Table of minimum direct gap, effective hole mass and volume per atom for crystals of four elements

Below are the minimum direct gap, effective hole mass and volume per atom of 9 crystals of four elements, all calculated with mBEEF using VASP.

| crystal | structure | minimum direct gap (eV) | hole mass (mₑ) | volume per atom (Å³) |
|---|---|---|---|---|
| ZnAlSbS | R3m | 0.53 | 0.25 | 24.86 |
| MgCd2HgS4 | I-42m | 1.85 | 0.59 | 25.02 |
| MgCu2SiS4 | I-42m | 2.36 | 0.87 | 18.69 |
| LuScIn2N4 | P2/m | 2.45 | 0.42 | 12.56 |
| ZnAlPS | R3m | 2.87 | 0.40 | 20.17 |
| BaNa2SiSe4 | I-42m | 3.05 | 1.13 | 28.48 |
| LaYSc2O6 | P4/mmm | 3.13 | 0.75 | 13.13 |
| BaNa2SiS4 | I-42m | 3.69 | 1.42 | 24.91 |
| La2MgHfO6 | R3 | 4.97 | 1.20 | 13.02 |

In this set, La2MgHfO6 has the largest minimum direct gap and ZnAlSbS the smallest minimum direct gap, with values of 4.97 eV and 0.53 eV. The effective hole mass and the minimum direct gap tend to move together in this set: crystals with a larger effective hole mass usually have a larger minimum direct gap. An exception to this is MgCd2HgS4. Its effective hole mass (0.59 mₑ) is larger than that of ZnAlPS (0.40 mₑ), yet its minimum direct gap (1.85 eV) is smaller than the 2.87 eV of ZnAlPS. I split the table into the 5 crystals that contain sulfur and the others. The mean minimum direct gap is 2.26 eV in the first group and 3.40 eV in the second.